**Computed effective hole mass and effective electron mass, crystals of space group Cm**

The table below lists the effective hole mass and effective electron mass of 15 crystals of space group Cm, which we calculate with PBE in SIESTA. The crystal structures used here are relaxed beforehand with PBEsol. The formula gives the mean atomic mass, so no calculation enters it.

\begin{tabular}{lrrr}
\hline
crystal & hole mass (mₑ) & electron mass (mₑ) & mean atomic mass (u) \\
\hline
HfTiPb2N4 & 0.7 & 0.44 & 87 \\
GaAlSb2 & 0.1 & 0.13 & 85 \\
Al2SbAs & 0.2 & 0.12 & 63 \\
Ga6SbAsP4 & 0.2 & 0.10 & 62 \\
LaScTa2O8 & 4.1 & 1.50 & 56 \\
Y2ZrHfO7 & 1.7 & 0.50 & 51 \\
Si8Sn3C & 0.3 & 0.28 & 49 \\
Sc2In4O9 & 1.3 & 0.26 & 46 \\
Hf2Si3GeN8 & 1.0 & 0.36 & 45 \\
InAlN2 & 0.5 & 0.17 & 42 \\
Y2AlGa2N5 & 0.6 & 0.81 & 41 \\
YScGaN3 & 0.4 & 0.28 & 41 \\
YSc2Ga3N6 & 0.7 & 0.44 & 39 \\
AlGa5N6 & 0.5 & 0.20 & 38 \\
NbVO5 & 2.0 & 1.20 & 32 \\
\hline
\end{tabular}

- The table shows a tendency for effective hole mass and effective electron mass to rise together.
- The tendency does not hold for Sc2In4O9 and Y2AlGa2N5. With 1.3 mₑ against 0.6 mₑ, Sc2In4O9 has the larger effective hole mass, yet its effective electron mass (0.26 mₑ) is smaller than that of Y2AlGa2N5 (0.81 mₑ).
- The 4 crystals that contain oxygen have a mean effective hole mass of 2.3 mₑ, the others one of 0.5 mₑ.
- For effective hole mass, the values run between 0.1 mₑ for GaAlSb2 and 4.1 mₑ for LaScTa2O8.